Point defects in crystals that contain hafnium: substitution energy, density of states near the Fermi level, distance to the site's neighbours and change in volume per atom

For each of 8 point defects in crystals that contain hafnium, the table gives substitution energy, density of states near the Fermi level, distance to the site's neighbours and change in volume per atom. These are PBE results obtained with VASP 6.6.1.

| crystal | crystal structure | defect | substitution energy (eV) | DOS within 0.4 eV of the Fermi level (states/eV per atom) | mean distance to neighbours (Å) | change in volume (%) |
|---|---|---|---|---|---|---|
| HfTiC2 | R-3m | Nb-doped, cell of 28 atoms | 0.1 | 0.2 | 2.23 | 0.6 |
| Hf3Nb3Al2C4 | P-3m1 | N-doped, cell of 36 atoms | -0.6 | 0.3 | 2.23 | -0.4 |
| Zr2HfN3 | P-3m1 | Nb-doped, cell of 24 atoms | 1.5 | 0.3 | 2.28 | -0.6 |
| Hf2S | P6_3/mmc | N-doped, cell of 24 atoms | 0.8 | 0.4 | 2.44 | -2.2 |
| HfPd2 | I4/mmm | Au-doped, cell of 27 atoms | 0.0 | 0.5 | 2.87 | 0.5 |
| HfTiN | Cmmm | B-doped, cell of 24 atoms | 2.9 | 0.5 | 2.26 | 1.9 |
| Hf2CuSb3 | P-4m2 | Pt-doped, cell of 24 atoms | -1.1 | 0.5 | 2.88 | 0.4 |
| Hf2Cu | I4/mmm | Mn-doped, cell of 27 atoms | 1.2 | 0.7 | 2.98 | -1.5 |

Distance to the site's neighbours and density of states near the Fermi level tend to rise together: where distance to the site's neighbours is larger, density of states near the Fermi level is mostly higher. Against the tendency: distance to the site's neighbours 2.44 Å for N-doped Hf2S and 2.26 Å for B-doped HfTiN, density of states near the Fermi level 0.4 states/eV per atom and 0.5 states/eV per atom. The density of states near the Fermi level of N-doped Hf2S is thus lower despite its larger distance to the site's neighbours.

Charge state: neutral. Reference for atoms added or removed: the pure elements.